# A survey of crystals that contain sodium by calculated minimum optical phonon frequency, volume per atom and maximum zone-centre phonon frequency without LO shift

Listed below are 8 crystals that contain sodium, each with its minimum optical phonon frequency, volume per atom and maximum zone-centre phonon frequency without LO shift as calculated with SevenNet-l3i5 in SevenNet 0.13.0.

| crystal | structure | min. optical phonon at Γ (cm⁻¹) | volume per atom (Å³) | max. phonon at Γ, no LO shift (cm⁻¹) |
|---|---|---|---|---|
| Na2AlGaO4 | C2/m | 167.91 | 10.231 | 575 |
| Na2WO4 | spinel | 81.79 | 14.257 | 874 |
| Na3Sb | P6_3/mmc | 39.61 | 29.910 | 181 |
| NaLi2F3 | Immm | −39.31 | 10.103 | 420 |
| Na2TaNbO6 | Pmm2 | −45.30 | 12.862 | 849 |
| NaSmO2 | P6_3/mmc | −61.00 | 18.601 | 579 |
| Na2TaBr6 | Fm-3m | −77.12 | 31.733 | 211 |
| NaAuSe | Cmme | −81.86 | 33.472 | 258 |

At the top of the range in minimum optical phonon frequency stands Na2AlGaO4 with 167.91 cm⁻¹, while NaAuSe, with −81.86 cm⁻¹, sits at the bottom. As a rule, the volume per atom tends to be smaller where the minimum optical phonon frequency is higher. One exception is Na2WO4: its minimum optical phonon frequency is higher than that of NaLi2F3 (81.79 cm⁻¹ against −39.31 cm⁻¹), yet its volume per atom, 14.257 Å³, is larger than that of NaLi2F3, 10.103 Å³.

By convention, an imaginary phonon frequency is reported here as a negative number. Any such entry in the table means that the structure, as given, is not stable.